Calculated Young's modulus, transverse speed of sound and Poisson's ratio for crystals that contain selenium

This table gives calculated Young's modulus, transverse speed of sound and Poisson's ratio of 10 crystals that contain selenium. The calculations were done with PBEsol in Quantum ESPRESSO. Some of these crystals exist only on paper. Calculations like these cannot tell whether each of them can be made.

```
crystal,Young's modulus (GPa),transverse speed of sound (km/s),Poisson's ratio
Na8SeO3 (Pm-3m),51.2,2.8,0.28
TiSe (WC type),221.0,3.8,0.22
K2Li2SeS (Imma),43.6,2.6,0.24
Sr4SeO3 (Pm-3m),112.4,3.1,0.23
SrHfSe3 (cubic perovskite),81.3,2.3,0.30
Sn4TeSe2S (Pmmm),67.1,2.0,0.30
Cd2HgTe2Se (I-4m2),38.3,1.5,0.36
NbSe (NiAs type),215.0,3.2,0.28
Na8Se3S (Pm-3m),39.6,2.5,0.25
HgSe (zinc blende),38.6,1.3,0.38
```

TiSe has the highest transverse speed of sound in the table (3.8 km/s), and HgSe has the lowest transverse speed of sound (1.3 km/s). In general, the Poisson's ratio decreases as the transverse speed of sound increases, though not in every case. Compare NbSe and K2Li2SeS. With 3.2 km/s, the transverse speed of sound of NbSe is higher than the 2.6 km/s of K2Li2SeS, yet its Poisson's ratio, 0.28, is higher than 0.24.